**Crystals of two elements: calculated minimum direct gaps**

For 14 crystals of two elements, the minimum direct gaps were calculated with WC, using GPAW 26.7.0. The results are given in the following table. Before these calculations, the structures were relaxed with r2SCAN. The column for the mean atomic mass was determined by the formula of each compound, not by the calculations.

```
crystal,structure,minimum direct gap (eV),mean atomic mass (u)
Sr2Si,Pnma,0.33,67.78
ZnO,wurtzite,0.69,40.69
CdS,P6_3mc,0.95,72.23
Si9Pb,I-4,1.02,46.00
In2Se3,I4_1md,1.31,93.31
SnO2,I4_1/amd,1.97,50.24
RbO,Immm,2.01,50.73
SnO2,Fddd,2.05,50.24
Al2Se3,I4_1md,2.50,58.18
CdF2,fluorite,3.39,50.14
TiO2,P3_121,3.50,26.62
GeO2,P3_221,3.53,34.88
CaCl2,rutile,5.20,36.99
SiO2,P4_12_12,6.10,20.03
```

Of the crystals in the table, SiO2 had the largest minimum direct gap, at 6.10 eV, and Sr2Si the smallest, at 0.33 eV. On the whole, the mean atomic mass decreased as the minimum direct gap increased, so that crystals with a larger minimum direct gap mostly had a lower mean atomic mass. This did not hold for Al2Se3 and ZnO. The minimum direct gap of Al2Se3, 2.50 eV, exceeded that of ZnO, 0.69 eV, but the mean atomic mass of Al2Se3 was higher, at 58.18 u against 40.69 u.